Table of ionisation energy, band gap and electron affinity: films with (10-10) faces

The table gives ionisation energy, band gap and electron affinity for 14 films with (10-10) faces, calculated with HSE06 in VASP 6.6.1. The structures used here were relaxed in advance at the PBEsol level.

| crystal | crystal structure | film | ionisation energy (eV) | band gap (eV) | electron affinity (eV) |
|---|---|---|---|---|---|
| Li3P(10-10) | P6_3/mmc | 10.9 Å | 4.1 | 0.9 | 3.2 |
| GaSb(10-10) | wurtzite | 14.9 Å | 4.8 | 1.0 | 3.8 |
| NaSnSb(10-10) | P6_3mc | 3.7 Å | 4.9 | 1.1 | 3.9 |
| SnC(10-10) | wurtzite | 9.2 Å, H-capped | 5.0 | 2.9 | 2.1 |
| Sn3Te2Se(10-10) | P-3m1 | 7.6 Å | 5.1 | 0.8 | 4.3 |
| InSb(10-10) | wurtzite | 4.0 Å | 5.2 | 1.8 | 3.4 |
| BP(10-10) | wurtzite | 11.0 Å | 5.4 | 1.3 | 4.2 |
| CuI(10-10) | wurtzite | 14.5 Å | 5.5 | 2.9 | 2.6 |
| InN(10-10) | wurtzite | 9.2 Å | 5.7 | 1.0 | 4.7 |
| HgS(10-10) | P3_221 | 11.9 Å | 6.6 | 2.5 | 4.0 |
| ZnS(10-10) | – | 10 Å, S at the surface | 6.6 | 3.5 | 3.1 |
| AlInO3(10-10) | P6_3/mmc | 8.5 Å | 6.8 | 2.9 | 3.9 |
| Sc2GaInO6(10-10) | P-3m1 | 8.7 Å | 6.8 | 3.4 | 3.4 |
| LiBr(10-10) | wurtzite | 14.3 Å | 7.9 | 6.1 | 1.8 |

The ionisation energy ranges from 4.1 eV for Li3P(10-10) to 7.9 eV for LiBr(10-10). Crystals with a higher ionisation energy mostly have a larger band gap as well. InN(10-10) and SnC(10-10) are an exception. The ionisation energy of InN(10-10), 5.7 eV, exceeds that of SnC(10-10), 5.0 eV, yet the band gap of InN(10-10) is smaller: 1.0 eV against 2.9 eV. Mean ionisation energy: 5.0 eV for the 3 crystals that contain antimony, 6.0 eV for the rest.